For this comparison I took 12 crystals that contain silicon and calculated their volume per atom and density with PET-MAD-S 1.6, using UPET. The mean atomic mass is not a result of the calculations. I read it off the formula.

| crystal | structure | volume per atom (Å³) | mean atomic mass (u) | density (g/cm³) |
|---|---|---|---|---|
| LuOs2Si2 | I4/mmm | 16.19 | 122.32 | 12.55 |
| LaPt2Si | R-3m | 20.07 | 139.29 | 11.52 |
| W2MoSi5Ge | C2 | 13.53 | 75.19 | 9.23 |
| SiPb2 | fluorite | 29.27 | 147.49 | 8.37 |
| Zr3Ru2MoSi3 | Amm2 | 16.14 | 72.89 | 7.50 |
| CdAu2SiSe4 | I-4 | 25.13 | 106.29 | 7.02 |
| ScNbSi2 | Pmn2_1 | 16.37 | 48.51 | 4.92 |
| VSi2 | P6_422 | 12.37 | 35.70 | 4.79 |
| Mg2SiO4 | spinel | 9.35 | 20.10 | 3.57 |
| Si3C3N8 | Pm | 8.20 | 16.60 | 3.36 |
| SrAl2Si2 | P-3m1 | 22.73 | 39.55 | 2.89 |
| Si3GeO8 | P-4 | 15.13 | 23.74 | 2.61 |

Of all the crystals in the table, SiPb2 has the largest volume per atom, 29.27 Å³. The smallest volume per atom, 8.20 Å³, belongs to Si3C3N8. I see a general tendency for the mean atomic mass to be higher when the volume per atom is larger. It is a tendency, not a law. The rule does not hold for SrAl2Si2 compared with LuOs2Si2. Its volume per atom is larger (22.73 Å³ versus 16.19 Å³), but its mean atomic mass is lower (39.55 u versus 122.32 u). A second exception involves CdAu2SiSe4 and LaPt2Si: CdAu2SiSe4 has the larger volume per atom (25.13 Å³ against 20.07 Å³), yet its mean atomic mass of 106.29 u is lower than the 139.29 u of LaPt2Si. The volume per atom barely separates LuOs2Si2 (16.19 Å³) from ScNbSi2 (16.37 Å³). The mean atomic mass does, at 122.32 u against 48.51 u.